Crystals with the half-Heusler structure: calculated density, band gap and lattice parameter a

The table lists the density, band gap and lattice parameter a of 7 crystals with the half-Heusler structure. All values were calculated with PBE+D3 in CP2K.

| crystal | density (g/cm³) | band gap (eV) | a (Å) |
|---|---|---|---|
| BaIBr | 4.41 | 4.1 | 8.0358 |
| BaICl | 4.05 | 4.5 | 7.8896 |
| BaIF | 4.28 | 4.7 | 7.6013 |
| MgAuSn | 8.27 | 0.0 | 6.4868 |
| AlInC | 5.11 | 0.0 | 5.8459 |
| AlGaC | 4.33 | 0.0 | 5.5043 |
| ZnAlC | 4.75 | 0.0 | 5.2662 |

At 8.27 g/cm³, the density of MgAuSn is the highest in the set. At 4.05 g/cm³, that of BaICl is the lowest. Where the band gap is larger, the density is usually lower. BaIBr runs against this tendency when compared with AlGaC. Its band gap is larger, with 4.1 eV as opposed to 0.0 eV. Its density, however, is higher, with 4.41 g/cm³ as opposed to 4.33 g/cm³. Crystals that contain iodine number 3 in this table. Their mean density is 4.25 g/cm³, compared with 5.62 g/cm³ for the others. A single element is replaced by the next one down its group in the series BaIF 4.28 g/cm³, BaICl 4.05 g/cm³, BaIBr 4.41 g/cm³. The density shows no steady trend across these replacements.